# Calculated surface energy and mean nearest-neighbour distance of films with (001) faces

For 17 films with (001) faces, the surface energy and mean nearest-neighbour distance were calculated with PBE, using Quantum ESPRESSO 7.5. The results are collected in the following table.

| crystal | crystal structure | film | surface energy (J/m²) | mean nearest-neighbour distance (Å) |
|---|---|---|---|---|
| Hg(001) | bcc | 9.4 Å | 0.090 | 3.52 |
| AgCl(001) | rock salt | 11.2 Å | 0.124 | 2.77 |
| PbF2(001) | Pnma | 11.5 Å | 0.163 | 2.40 |
| LaSe(001) | rock salt | 18.3 Å | 0.465 | 3.00 |
| YBi(001) | rock salt | 12.7 Å | 0.469 | 3.12 |
| LaSb(001) | rock salt | 6.5 Å | 0.479 | 3.21 |
| MgCuAs(001) | P4/nmm | 19.0 Å | 0.554 | 2.63 |
| CuAuSn(001) | I4/mmm | 6.5 Å | 0.559 | 2.74 |
| CaSi(001) | Cmcm | 15.6 Å | 0.743 | 2.75 |
| MgO(001) | rock salt | 8.5 Å | 0.886 | 2.12 |
| Au2Pd(001) | Cmcm | 10.3 Å | 1.162 | 2.85 |
| ScN(001) | rock salt | 9.0 Å | 1.188 | 2.19 |
| HfN(001) | rock salt | 6.8 Å | 1.426 | 2.21 |
| Cu(001) | fcc | 7.3 Å | 1.489 | 2.53 |
| NiCu4(001) | C2/m | 16.3 Å | 1.552 | 2.50 |
| Sc2AlN3(001) | Immm | 18.5 Å | 2.564 | 2.11 |
| Ti3CN2(001) | Immm | 9.1 Å | 2.623 | 2.07 |

The values of the mean nearest-neighbour distance spanned the range between Ti3CN2(001), with 2.07 Å, and Hg(001), with 3.52 Å. Where the surface energy was higher, the mean nearest-neighbour distance was mostly smaller. An exception was found in Au2Pd(001) and PbF2(001). Although the surface energy was higher for Au2Pd(001) (1.162 J/m²) than for PbF2(001) (0.163 J/m²), the mean nearest-neighbour distance of Au2Pd(001) was larger: 2.85 Å against 2.40 Å.